Table of substitution energy and distance to the site's neighbours for antimony-doped crystals that contain selenium

Below are the substitution energy and distance to the site's neighbours of 10 antimony-doped crystals that contain selenium. All values come from PBEsol calculations run in the unnamed code.

```
crystal,crystal structure,defect,substitution energy (eV),mean distance to neighbours (Å)
GeSn2Se5S,–,"Sb-doped, sheet, cell of 27 atoms",0.667,2.6651
Ag2HgSiSe2S2,C2,"Sb-doped, cell of 32 atoms",1.267,2.5605
Zn5Cd2Se2S5,R3m,"Sb-doped, cell of 42 atoms",2.977,2.6528
HfTiSe4,–,"Sb-doped, sheet, cell of 36 atoms",3.720,2.7338
MgZn6Te2Se5,R3m,"Sb-doped, cell of 42 atoms",2.373,2.9713
TiPtTe2Se2,–,"Sb-doped, sheet, cell of 24 atoms",0.709,2.8399
ZrHfTaSe6,–,"Sb-doped, sheet, cell of 27 atoms",1.826,2.8383
MnSe,Immm,"Sb-doped, +2% biaxial strain in the (11-20) plane, cell of 36 atoms",1.930,2.7512
Cu2GeSe2S,Imm2,"Sb-doped, cell of 30 atoms",0.434,2.6454
Cd2SeS,P-4m2,"Sb-doped, cell of 32 atoms",2.391,2.7201
```

The substitution energy does not follow the distance to the site's neighbours in any obvious way here. For Sb-doped HfTiSe4 the distance to the site's neighbours is 2.7338 Å and for Sb-doped Cd2SeS it is 2.7201 Å, which is nearly the same. The substitution energies differ clearly, though, at 3.720 eV and 2.391 eV. Of all the crystals listed, Sb-doped MgZn6Te2Se5 has the largest distance to the site's neighbours at 2.9713 Å, while Sb-doped Ag2HgSiSe2S2 has the smallest at 2.5605 Å. The mean distance to the site's neighbours is 2.6488 Å for the group of 5 crystals that contain sulfur, against 2.8269 Å outside that group. For the defects, we take the neutral charge state and measure energies against the pure elements as the source and sink of atoms.